This table lists the minimum direct gap, electron affinity, layer spacing and effective electron mass of 6 sheets that contain oxygen. All values were calculated with PBE+D3(BJ) in Quantum ESPRESSO.

| crystal | form | minimum direct gap (eV) | electron affinity (eV) | layer spacing (Å) | electron mass (mₑ) |
|---|---|---|---|---|---|
| Ge2CO2 | 4 layers | 1.53 | 5.976 | 6.260 | 0.29 |
| InClO | 2 layers | 2.79 | 5.127 | 8.111 | 0.34 |
| LaIO | 2 layers | 3.34 | 3.123 | 9.074 | 0.59 |
| PbO | 3 layers | 2.43 | 2.474 | 5.906 | 0.32 |
| MgH2O2 | 2 layers | 3.33 | 1.151 | 4.621 | 0.79 |
| Mg4H2O5 | 2 layers | 2.62 | 1.001 | 11.920 | 0.92 |

A rough rule holds in this set. A larger electron affinity tends to come with a smaller effective electron mass. Treat it as a tendency only. Here is a case that breaks the rule. InClO has an electron affinity of 5.127 eV, PbO one of 2.474 eV. So the electron affinity is larger for InClO. Its effective electron mass is 0.34 mₑ, though, and that is larger than 0.32 mₑ for PbO. For Mg4H2O5 the effective electron mass is 0.92 mₑ. No crystal in the table goes above that. For Ge2CO2 it is 0.29 mₑ, and none goes below.